This table gives the net spin moment per atom and work function of 13 films that contain cobalt. The figures were calculated, using WC within GPAW 26.7.0. Note for reference: the atomic positions and cells were relaxed with PBEsol before these calculations were run.

| crystal | crystal structure | film | net moment per atom (μB) | work function (eV) |
|---|---|---|---|---|
| FeCo(100) | Cmmm | 4.2 Å | 2.30 | 3.28 |
| FeCoB(010) | Ima2 | 5.0 Å | 1.03 | 3.45 |
| Co3AgPd(001) | – | 8 Å, Ag at the surface | 1.13 | 4.28 |
| Co3Pd2(001) | – | 8 Å, Pd at the surface | 1.25 | 4.49 |
| Co3CuPd(001) | – | 8 Å, Cu at the surface | 1.12 | 4.51 |
| Co10B3C2(101) | – | 8 Å, C at the surface | 0.65 | 4.62 |
| TiCoO3(0001) | R-3 | 13.8 Å | 0.60 | 4.70 |
| AlCo2Cu(001) | – | 8 Å, Al at the surface | 0.57 | 4.80 |
| Co2B(101) | – | 8 Å, B at the surface | 0.67 | 4.80 |
| MnCoNiPd(110) | Pmm2 | 8.5 Å | 1.60 | 4.85 |
| CoNi2H3(001) | – | 11 Å, Co at the surface | 0.27 | 4.93 |
| Fe2Co3W(010) | – | 12 Å, W at the surface | 1.39 | 4.95 |
| Fe5Co3Ru2(110) | – | 10 Å, Ru at the surface | 1.94 | 5.11 |

Sorting the crystals by work function does not bring any clear order to the net spin moment per atom. The work function hardly separates CoNi2H3(001) (4.93 eV) from Fe2Co3W(010) (4.95 eV). The net spin moment per atom, by contrast, does: 0.27 μB against 1.39 μB. The largest work function in the table belongs to Fe5Co3Ru2(110), at 5.11 eV, and the smallest to FeCo(100), at 3.28 eV.